# Results for crystals that contain arsenic: mean nearest-neighbour distance, formation energy and density

Listed below are 14 crystals that contain arsenic together with their mean nearest-neighbour distance, formation energy and density. These quantities were computed with PBE+D3(BJ), and the calculations were run in CP2K 2026.2. Unlike the other quantities, the mean atomic mass is determined by the formula alone and was not calculated.

| crystal | mean nearest-neighbour distance (Å) | formation energy (eV/atom) | mean atomic mass (u) | density (g/cm³) |
|---|---|---|---|---|
| Ga2SbAsN2 (I-4m2) | 2.21 | 0.259 | 60.69 | 5.71 |
| Ga2InB2As5 (I-4m2) | 2.29 | 0.066 | 65.05 | 5.42 |
| AlInAuAs3 (Cm) | 2.50 | -0.004 | 93.92 | 6.20 |
| Al2BiAs (P3m1) | 2.54 | -0.056 | 84.47 | 5.13 |
| Al2In2Sb3As (Amm2) | 2.63 | -0.100 | 90.48 | 4.94 |
| Ga2In4Sb3As3 (Cm) | 2.63 | -0.104 | 99.06 | 5.49 |
| As2P5Cl3 (Cm) | 2.39 | -0.117 | 41.11 | 3.13 |
| SbAsTe2Se (R3m) | 2.89 | -0.123 | 106.17 | 6.38 |
| Ga5Sb4As (R3m) | 2.60 | -0.140 | 91.06 | 5.42 |
| In5AsP4 (Imm2) | 2.57 | -0.217 | 77.29 | 4.86 |
| Al2SbAs (R3m) | 2.52 | -0.228 | 62.66 | 4.00 |
| Ga2InAs3 (I-4m2) | 2.51 | -0.248 | 79.84 | 5.32 |
| GaAlAs2 (Pm) | 2.46 | -0.366 | 61.64 | 4.44 |
| Al3As2P (I-4m2) | 2.42 | -0.492 | 43.63 | 3.29 |

The values of the mean nearest-neighbour distance span the interval between 2.21 Å, found for Ga2SbAsN2, and 2.89 Å, found for SbAsTe2Se. As a rule, though with some deviations, the crystals whose mean atomic mass is higher are also those whose mean nearest-neighbour distance is larger. AlInAuAs3 and In5AsP4 do not follow the tendency. The mean atomic mass is 93.92 u for AlInAuAs3 and 77.29 u for In5AsP4, so higher for AlInAuAs3, while the mean nearest-neighbour distance of AlInAuAs3 (2.50 Å) is smaller than that of In5AsP4 (2.57 Å). A further exception is found for Ga2SbAsN2 and As2P5Cl3: Ga2SbAsN2 has the higher mean atomic mass of the two (60.69 u against 41.11 u), yet its mean nearest-neighbour distance of 2.21 Å is smaller than that of As2P5Cl3 (2.39 Å).